For 13 crystals of space group I-4, the minimum direct gaps were determined by calculation. The method was PBE0@PBE and the code was GPAW. The calculations employ structures relaxed in advance with r2SCAN. Unlike the other columns, the mean atomic mass is determined by the formula and not by calculation.

| crystal | minimum direct gap (eV) | mean atomic mass (u) |
|---|---|---|
| Cd5Te4Se | 1.95 | 115.14 |
| SrCaTaGaO6 | 6.83 | 47.44 |
| BaCaZrHfO6 | 6.43 | 54.31 |
| Ga2HgS4 | 3.29 | 66.90 |
| SiGeO4 | 7.64 | 27.45 |
| SnSiO4 | 6.18 | 35.13 |
| BaCaW2O8 | 6.87 | 56.09 |
| Ga2HgSe4 | 2.45 | 93.70 |
| HfZn4SiO8 | 5.15 | 42.58 |
| YAlGa2N4 | 4.37 | 38.92 |
| Ag2HgI4 | 2.92 | 131.99 |
| Ga2HgTe4 | 1.97 | 121.49 |
| BAsO4 | 7.97 | 24.95 |

The mean atomic mass and the minimum direct gap broadly move in opposite directions: where the former is higher, the latter is usually smaller. Comparing BaCaW2O8 with YAlGa2N4 illustrates a departure from the trend. With a mean atomic mass of 56.09 u against 38.92 u, BaCaW2O8 might be expected to follow the pattern, yet its minimum direct gap of 6.87 eV is larger than the 4.37 eV found for YAlGa2N4. The mean minimum direct gap is 6.72 eV for the 7 crystals that contain oxygen and 2.83 eV for all others. The largest minimum direct gap in the table belongs to BAsO4 (7.97 eV), and the smallest to Cd5Te4Se (1.95 eV). For Ga2HgS4 3.29 eV, Ga2HgSe4 2.45 eV, Ga2HgTe4 1.97 eV, where one element moves down its group while the rest of the composition is unchanged, each step lowers the minimum direct gap.